## Single layers, calculated mean nearest-neighbour distance and ionisation energy

The table lists 12 single layers with their mean nearest-neighbour distance and ionisation energy, calculated with revPBE in SIESTA.

| crystal | mean nearest-neighbour distance (Å) | ionisation energy (eV) |
|---|---|---|
| Al3BN4 | 1.64 | 5.414 |
| V2O5 | 1.71 | 8.504 |
| MoO2 | 2.05 | 6.649 |
| ZrNCl | 2.37 | 6.562 |
| GeP | 2.40 | 5.567 |
| MoS2 | 2.43 | 5.737 |
| CoCl2 | 2.48 | 6.276 |
| GeAs | 2.53 | 5.161 |
| PtSe2 | 2.57 | 5.704 |
| MoSe2 | 2.58 | 5.248 |
| MoTe2 | 2.77 | 4.708 |
| BiSbTe2S | 3.02 | 5.182 |

Ionisation energy: maximum for V2O5 (8.504 eV), minimum for MoTe2 (4.708 eV). A tendency is seen for the mean nearest-neighbour distance to be smaller in crystals whose ionisation energy is higher. CoCl2 and Al3BN4 run against this. CoCl2 has the higher ionisation energy (6.276 eV against 5.414 eV), but its mean nearest-neighbour distance, 2.48 Å, is larger than the 1.64 Å of Al3BN4.